Using GPAW at the PBE level, we obtain the volume per atom, band gap and density for 9 crystals of space group Fm-3m that contain iodine. The table below summarizes them.

\begin{tabular}{lrrr}
\hline
crystal & volume per atom (Å³) & band gap (eV) & density (g/cm³) \\
\hline
Rb2PtI6 & 42.777 & 0.469 & 4.86 \\
Na2PtI6 & 39.323 & 0.236 & 4.70 \\
K2PtI6 & 41.154 & 0.365 & 4.64 \\
K2ReI6 & 42.237 & 0.807 & 4.48 \\
Cs2TeI6 & 49.036 & 1.408 & 4.35 \\
Cs2ScInI6 & 48.743 & 1.970 & 4.04 \\
Li2GaInI6 & 42.155 & 0.000 & 3.78 \\
Cs3ScI6 & 55.616 & 2.466 & 3.60 \\
Rb3ScI6 & 51.517 & 2.404 & 3.43 \\
\hline
\end{tabular}

Among these crystals, Cs3ScI6 has the largest volume per atom, 55.616 Å³, and Na2PtI6 the smallest, 39.323 Å³. Crystals with a larger band gap mostly have a larger volume per atom as well. Compare Na2PtI6 with Li2GaInI6. The band gap of Na2PtI6 is larger (0.236 eV against 0.000 eV), while its volume per atom is smaller (39.323 Å³ against 42.155 Å³). We see a steady rise in the volume per atom when a single element moves down its group: Na2PtI6 39.323 Å³, K2PtI6 41.154 Å³, Rb2PtI6 42.777 Å³.